Each row is one of 9 elemental crystals. The columns give the density of states near the Fermi level and Fermi velocity. These were calculated in GPAW with PBE+SOC. All structures had been relaxed with PBEsol first. That is a different method from the one used here.

```
crystal	structure	DOS within 0.2 eV of the Fermi level (states/eV per atom)	mean Fermi velocity (×10⁵ m/s)
Ag	fcc	0.27	14.219
Cu	fcc	0.30	11.041
Au	fcc	0.30	12.698
Al	fcc	0.39	14.939
W	bcc	0.43	7.885
Na	bcc	0.45	10.828
Sr	bcc	1.16	2.788
Ba	bcc	1.21	3.941
Pd	fcc	2.05	2.896
```

Crystals with a higher density of states near the Fermi level mostly have a lower Fermi velocity. Al is an exception. Its density of states near the Fermi level is higher than that of Cu (0.39 states/eV per atom against 0.30 states/eV per atom). But its Fermi velocity is higher: 14.939 ×10⁵ m/s against 11.041 ×10⁵ m/s.

The largest value of the Fermi velocity is 14.939 ×10⁵ m/s, for Al. The smallest is 2.788 ×10⁵ m/s, for Sr. The mean Fermi velocity is 6.361 ×10⁵ m/s for the crystals that have the bcc structure. There are 4 of them. The mean for all other crystals is 11.159 ×10⁵ m/s.